# Band gap and effective electron mass of crystals that contain lithium: calculated values

For 6 crystals that contain lithium, the band gap and effective electron mass given here were obtained from calculations with revPBE, performed in GPAW 26.7.0. Structural relaxation preceded these calculations and was performed with PBE. The mean atomic mass given in the table is not a result of the calculations. It follows directly from the chemical formula.

| crystal | structure | band gap (eV) | mean atomic mass (u) | electron mass (mₑ) |
|---|---|---|---|---|
| NaLiSO | P3m1 | 0.44 | 19 | 0.62 |
| LiMgP | Pnma | 0.66 | 21 | 0.31 |
| RbLiSO | P3m1 | 1.05 | 35 | 1.01 |
| Li2NbBiO6 | R3 | 1.41 | 41 | 0.77 |
| CsLiSO | P3m1 | 1.05 | 47 | 0.68 |
| LiHf2CuSe5 | Cmcm | 0.49 | 91 | 0.52 |

In general, the band gap tends to be larger where the effective electron mass is larger. A counterexample is provided by NaLiSO and LiMgP. With an effective electron mass of 0.62 mₑ, NaLiSO exceeds the 0.31 mₑ of LiMgP in this respect, yet its band gap is smaller: 0.44 eV, as opposed to 0.66 eV for LiMgP. Of all the entries, RbLiSO shows the largest effective electron mass (1.01 mₑ), while LiMgP shows the smallest effective electron mass (0.31 mₑ). On average, the effective electron mass is 0.77 mₑ for the 3 crystals that contain sulfur and 0.53 mₑ for the others.